**Data set on crystals that contain tellurium, with elastic constant C11, shear modulus, formation energy and band gap**

The table lists elastic constant C11, shear modulus, formation energy and band gap for 8 crystals that contain tellurium, all calculated with r2SCAN+D3(BJ)-ATM in the unnamed plane-wave code.

\begin{tabular}{lrrrr}
\hline
crystal & C11 (GPa) & shear modulus (GPa) & formation energy (eV/atom) & band gap (eV) \\
\hline
In2TeS (P3m1) & 64.81 & 13.8 & -0.556 & 0.71 \\
In4TeSeS2 (P3m1) & 70.18 & 14.9 & -0.624 & 0.62 \\
Ga3InTe2Se2 (P3m1) & 77.86 & 15.8 & -0.494 & 0.60 \\
GaTe (P6\_3/mmc) & 79.86 & 15.9 & -0.421 & 0.60 \\
Ga3InTeSe3 (P3m1) & 85.22 & 16.5 & -0.582 & 0.82 \\
MoTeSe (R3m) & 153.18 & 29.8 & -0.505 & 0.86 \\
La3Te2S (I4/mmm) & 101.66 & 30.0 & -2.017 & 0.00 \\
MgTe (rock salt) & 101.11 & 35.7 & -0.999 & 1.01 \\
\hline
\end{tabular}

In shear modulus, the table spanned 13.8 GPa (In2TeS) to 35.7 GPa (MgTe). A tendency showed between shear modulus and elastic constant C11: the two mostly rose together. The comparison of MgTe with MoTeSe ran the other way. With 35.7 GPa against 29.8 GPa, MgTe had the higher shear modulus, yet its elastic constant C11 of 101.11 GPa was lower than the 153.18 GPa of MoTeSe. With a shear modulus of 29.8 GPa, MoTeSe was close to La3Te2S at 30.0 GPa. In elastic constant C11, however, the two stood apart, at 153.18 GPa and 101.66 GPa. Of the crystals listed, 4 contain indium. Their mean shear modulus was 15.2 GPa, that of the others 27.9 GPa.